Crystals of two elements: band gap and maximum atomic spin moment

Calculations with HSE06 in VASP gave band gap and maximum atomic spin moment for 6 crystals of two elements, as tabulated below. Geometries come from an earlier relaxation with r2SCAN. The mean atomic mass needs no calculation. It is fixed by the formula.

\begin{tabular}{lrrrr}
\hline
crystal & structure & band gap (eV) & mean atomic mass (u) & max. spin moment of an atom (μB) \\
\hline
MoO2 & rutile & 0.0 & 43 & 1.889 \\
MnAg3 & Cu3Au type & 0.0 & 95 & 4.510 \\
V2S5 & C2/c & 1.0 & 37 & 2.103 \\
MnS2 & Pa-3 & 1.2 & 40 & 1.106 \\
VSe & Cmcm & 2.4 & 65 & 2.561 \\
NiO & rock salt & 3.0 & 37 & 1.742 \\
\hline
\end{tabular}

Maximum atomic spin moment generally follows mean atomic mass: crystals whose mean atomic mass is higher mostly have a larger maximum atomic spin moment. MnS2 and V2S5 do not fit this pattern. Mean atomic mass is higher for MnS2 (40 u against 37 u), while its maximum atomic spin moment is smaller (1.106 μB against 2.103 μB). Values of maximum atomic spin moment range from 1.106 μB for MnS2 to 4.510 μB for MnAg3.